The volume per atom, minimum direct gap and maximum zone-centre phonon frequency without LO shift shown here for 7 crystals that contain sulfur are calculated values. Quantum ESPRESSO 7.5 was used, with rVV10 as the method. Mean atomic masses are taken from the formulas and are not results of the calculations.

\begin{tabular}{lrrrrr}
\hline
crystal & structure & mean atomic mass (u) & volume per atom (Å³) & minimum direct gap (eV) & max. phonon at Γ, no LO shift (cm⁻¹) \\
\hline
CS2 & rutile & 25.4 & 25.5 & 2.63 & 1483 \\
AlS & P6\_3/mmc & 29.5 & 22.3 & 2.40 & 478 \\
MoS2 & P6\_3/mmc & 53.4 & 18.5 & 1.55 & 447 \\
WMoS4 & P-6m2 & 68.0 & 18.5 & 1.39 & 445 \\
NaNbS2 & P6\_3/mmc & 45.0 & 18.2 & 1.34 & 395 \\
ZrS3 & P2\_1/m & 46.9 & 21.4 & 1.26 & 497 \\
PbS & rock salt & 119.6 & 27.1 & 0.42 & 69 \\
\hline
\end{tabular}

In this table, maximum zone-centre phonon frequency without LO shift and volume per atom do not appear to be related in any clear way. Of all crystals in the table, NaNbS2 has the smallest volume per atom (18.2 Å³) and PbS the largest (27.1 Å³).